Results for point defects in crystals that contain zinc: change in volume per atom and distance to the site's neighbours

Here you will find 10 point defects in crystals that contain zinc together with their change in volume per atom and distance to the site's neighbours. Every value comes from a PBE+D3(BJ) calculation run in SIESTA 5.4.2.

```
crystal     crystal structure                      defect  change in volume (%)  mean distance to neighbours (Å)
Mg3Zn5O8                 Imm2  La-doped, cell of 32 atoms                   4.5                            2.276
Mg3ZnO4                 Pm-3m  Li-doped, cell of 32 atoms                  -1.1                            2.148
Zn2Cd2TeS3               P3m1                      25% In                   5.9                            2.672
Zn3CdO4                   R3m  Al-doped, cell of 32 atoms                  -0.6                            1.835
ZnO               zinc blende                    6.25% Cl                   3.9                            2.431
ZnGeN2                   P3m1                      25% Bi                  10.1                            2.307
MgZn3Te4                P-43m                    16.7% Ga                   2.7                            2.790
Zn2CdTe3                 P3m1                    16.7% As                  -4.4                            2.550
ZnCd3O4                 P-43m  Al-doped, cell of 32 atoms                  -0.8                            1.821
MgZn5O6                  P31m  Cl-doped, cell of 36 atoms                   4.0                            2.424
```

The largest change in volume per atom in this set belongs to ZnGeN2 with 25% Bi (10.1 %). The smallest belongs to Zn2CdTe3 with 16.7% As (-4.4 %). In this table, change in volume per atom and distance to the site's neighbours do not appear to be related in any clear way. The 4 crystals that contain cadmium have a mean change in volume per atom of 0.0 %. The others average 4.0 %.